What follows are calculated change in volume per atom and distance to the site's neighbours for 11 germanium-doped crystals. I did the calculations in the unnamed plane-wave code at the r2SCAN+rVV10 level.

| crystal | crystal structure | defect | change in volume (%) | mean distance to neighbours (Å) |
|---|---|---|---|---|
| ZnAg2SnS4 | I-42m | Ge-doped, cell of 32 atoms | −1.68 | 2.25 |
| InSb | zinc blende | Ge-doped, cell of 32 atoms | −1.40 | 2.62 |
| Ca2SnO4 | Pbam | Ge-doped, cell of 56 atoms | −1.20 | 1.97 |
| InSe | R3m | Ge-doped, cell of 28 atoms | −0.52 | 2.62 |
| Fe | fcc | Ge-doped, cell of 27 atoms | −0.40 | 2.56 |
| ThAl2 | cubic Laves | Ge-doped, cell of 24 atoms | −0.31 | 2.88 |
| AlAs | NiAs type | Ge-doped, cell of 48 atoms | 0.49 | 2.66 |
| Co | hcp | Ge-doped, cell of 36 atoms | 1.08 | 2.50 |
| SnS2 | Fd-3m | Ge-doped, cell of 24 atoms | 1.19 | 2.79 |
| ZrSiO4 | I4_1/amd | Ge-doped, cell of 36 atoms | 1.29 | 1.72 |
| InS | Pnnm | Ge-doped, cell of 32 atoms | 4.80 | 2.49 |

There is no pattern I can make out linking change in volume per atom to distance to the site's neighbours for these crystals. The spread in distance to the site's neighbours is set by Ge-doped ThAl2, at 2.88 Å, and Ge-doped ZrSiO4, at 1.72 Å.